## The longitudinal speed of sound, volume per atom, transverse speed of sound and bulk modulus of crystals that contain mercury

This table gives calculated values of the longitudinal speed of sound, volume per atom, transverse speed of sound and bulk modulus for 9 crystals that contain mercury. The calculations were carried out with PET-MAD-S 1.6 in UPET.

```
crystal            longitudinal speed of sound (km/s)  volume per atom (Å³)  transverse speed of sound (km/s)  bulk modulus (GPa)
Cs2HgTeS (Pmc2_1)                               2.048                42.828                             1.059                  13
K4HgAs2 (R-3m)                                  2.813                38.111                             1.458                  16
MgCdHg2Te4 (Pmm2)                               2.924                34.964                             1.329                  39
ZnHg3Te2Se2 (Pm)                                2.942                30.697                             1.433                  43
CdHgSeS (Pmm2)                                  3.302                27.502                             1.470                  51
CuAgHgSnSe4 (I-4)                               3.408                26.410                             1.597                  52
Zn3Hg5Se4S4 (Cm)                                3.392                25.200                             1.602                  55
CdHgS2 (P3m1)                                   3.528                25.770                             1.499                  57
LuHg (CsCl type)                                2.975                23.702                             1.519                  76
```

Crystals with a larger volume per atom tend to have a lower bulk modulus, although the relation is not strict. A case that does not fit is that of CdHgS2 and Zn3Hg5Se4S4. The volume per atom is 25.770 Å³ for CdHgS2 and 25.200 Å³ for Zn3Hg5Se4S4, and the bulk modulus is 57 GPa and 55 GPa, so the crystal with the larger volume per atom here has the higher bulk modulus. The mean volume per atom is 36.163 Å³ among the 3 crystals that contain tellurium and 27.782 Å³ among those that do not.